### Formation energy, volume per atom and density of crystals that contain aluminium

The table lists the formation energy, volume per atom and density of 9 crystals that contain aluminium. All values were calculated with PBEsol in the unnamed plane-wave code.

\begin{tabular}{lrrr}
\hline
crystal & formation energy (eV/atom) & volume per atom (Å³) & density (g/cm³) \\
\hline
TiAlRhIr (P4mm) & -0.90 & 14.0 & 11.0 \\
Al4CoPt3 (R3) & -0.87 & 13.8 & 11.3 \\
Al3Ni4Ge (Im-3m) & -0.56 & 11.8 & 6.8 \\
LaAlGe (P4/nmm) & -0.54 & 22.3 & 5.9 \\
Al5In2SbAsP5 (Cm) & -0.37 & 23.2 & 3.7 \\
VAl3 (I4/mmm) & -0.29 & 14.4 & 3.8 \\
ZrAl2W3C2 (P3m1) & -0.23 & 13.9 & 10.8 \\
AlInBiP (R3m) & 0.00 & 28.1 & 5.6 \\
AlInSn4N2 (P-6m2) & 0.25 & 19.3 & 6.9 \\
\hline
\end{tabular}

Sorting by density roughly sorts by volume per atom in the opposite direction. The match is not exact. TiAlRhIr and Al3Ni4Ge do not fit the tendency. The density is 11.0 g/cm³ for TiAlRhIr and 6.8 g/cm³ for Al3Ni4Ge. The volume per atom is 14.0 Å³ for TiAlRhIr and 11.8 Å³ for Al3Ni4Ge, so the volume per atom of TiAlRhIr is larger.

TiAlRhIr has the larger volume per atom, yet it is denser than Al3Ni4Ge. Its atoms are heavier on average, 92.5 u against 48.5 u. Density is mean atomic mass over volume per atom, so this accounts for the difference. Split the table into the 3 crystals that contain indium and the rest. The mean volume per atom is 23.5 Å³ for the first group and 15.0 Å³ for the second.